### Films that contain silicon: computed mean nearest-neighbour distance and surface energy

For 9 films that contain silicon, the mean nearest-neighbour distance and surface energy were calculated with MACE-MPA-0 using MACE. The values are given below.

\begin{tabular}{lrrrr}
\hline
crystal & crystal structure & film & mean nearest-neighbour distance (Å) & surface energy (J/m²) \\
\hline
SiC(11-20) & R-3m & 7.7 Å & 1.69 & 1.861 \\
SiGeO4(010) & Cmmm & 9.2 Å & 1.82 & 1.071 \\
Co2Si(100) & Pnma & 4.8 Å & 2.27 & 2.189 \\
Ni2Si(010) & Pnma & 3.7 Å & 2.41 & 1.983 \\
TiIrSi2(110) & Pmc2\_1 & 8.9 Å & 2.42 & 1.072 \\
NbIrSi(100) & Pnma & 12.8 Å & 2.49 & 2.930 \\
TiSi2(010) & Immm & 5.1 Å & 2.52 & 1.793 \\
WMoSi4(001) & I4\_1/amd & 15.6 Å & 2.58 & 2.226 \\
SrCaSi(010) & Pnma & 9.8 Å & 3.00 & 0.653 \\
\hline
\end{tabular}

In terms of surface energy, NbIrSi(100) comes out on top with 2.930 J/m², and SrCaSi(010) at the bottom with 0.653 J/m². When surface energy is compared with mean nearest-neighbour distance, no clear pattern is found for these crystals.